### Elastic constant C33, elastic constant C12, elastic constant C44 and elastic constant C13 of crystals of space group P-4m2

The elastic constant C33, elastic constant C12, elastic constant C44 and elastic constant C13 of 9 crystals of space group P-4m2 were calculated with PET-MAD-S 1.6, using UPET, and are collected in the table.

| crystal | C33 (GPa) | C12 (GPa) | C44 (GPa) | C13 (GPa) |
|---|---|---|---|---|
| Cs2AgBiSb2 | 29 | 16.5 | 6 | 10.63 |
| KYCdN2 | 58 | 56.7 | 5 | 10.82 |
| RbYCdN2 | 58 | 51.4 | 6 | 11.04 |
| CsYCdN2 | 58 | 48.2 | 6 | 12.12 |
| GePb3 | 51 | 23.8 | 18 | 30.81 |
| Al3BSb4 | 101 | 23.1 | 45 | 43.00 |
| ZrTiPd2Sn2 | 180 | 73.0 | 61 | 88.10 |
| Ni2NF | 370 | 61.3 | 36 | 130.19 |
| Co2NF | 378 | 51.5 | 62 | 173.02 |

ZrTiPd2Sn2 has the highest elastic constant C12 in the table (73.0 GPa), and Cs2AgBiSb2 the lowest elastic constant C12 (16.5 GPa). In most cases, the elastic constant C12 is higher where the elastic constant C33 is higher.

Al3BSb4 and KYCdN2 run counter to this trend. The elastic constant C33 is 101 GPa for Al3BSb4 and 58 GPa for KYCdN2, whereas the elastic constant C12 is 23.1 GPa and 56.7 GPa, so that the elastic constant C12 of Al3BSb4 is lower despite its higher elastic constant C33. The elastic constant C12 decreases monotonically along KYCdN2 56.7 GPa, RbYCdN2 51.4 GPa, CsYCdN2 48.2 GPa, a series in which a single element is replaced by the next one down its group. It should be kept in mind that such calculations do not show whether every crystal listed can be made. Some have so far been described only on paper.